This table contains calculated outward shift of the neighbours, maximum shift of a host atom and maximum atomic spin moment for 8 point defects in crystals that contain nitrogen. Method: PBE. Code: VASP 6.6.1.

\begin{tabular}{lrrrrr}
\hline
crystal & crystal structure & defect & mean outward shift of neighbours (Å) & max. shift of a host atom (Å) & max. spin moment of an atom (μB) \\
\hline
Si3N4 & P31c & N vacancy (site 4 of 4), cell of 27 atoms & -0.1 & 0.08 & 0.109 \\
GaAlN2 & Cm & N vacancy (site 5 of 6), cell of 35 atoms & 0.0 & 0.14 & 0.172 \\
Si4GeSnN8 & Pm & N vacancy (site 1 of 8), cell of 27 atoms & -0.1 & 0.61 & 0.177 \\
Y2InN3 & Immm & Y vacancy, cell of 29 atoms & 0.2 & 0.22 & 0.212 \\
Sn3N4 & Fd-3m & Sn vacancy (6-fold site), cell of 27 atoms & 0.2 & 0.17 & 0.406 \\
TiMoN2 & P3m1 & N vacancy (site 2 of 4), cell of 31 atoms & 0.1 & 0.07 & 0.413 \\
Al3Ga2InN6 & P3m1 & Al vacancy (site 3 of 3), cell of 35 atoms & 0.3 & 0.33 & 0.452 \\
Al2GaBN4 & Aem2 & Ga vacancy, cell of 31 atoms & 0.1 & 0.15 & 0.468 \\
\hline
\end{tabular}

A larger maximum atomic spin moment mostly goes with a larger outward shift of the neighbours in these crystals. The trend does not hold for the N vacancy in TiMoN2 relative to the Y vacancy in Y2InN3: maximum atomic spin moment 0.413 μB against 0.212 μB, outward shift of the neighbours 0.1 Å against 0.2 Å. The crystal with the larger maximum atomic spin moment thus has the smaller outward shift of the neighbours.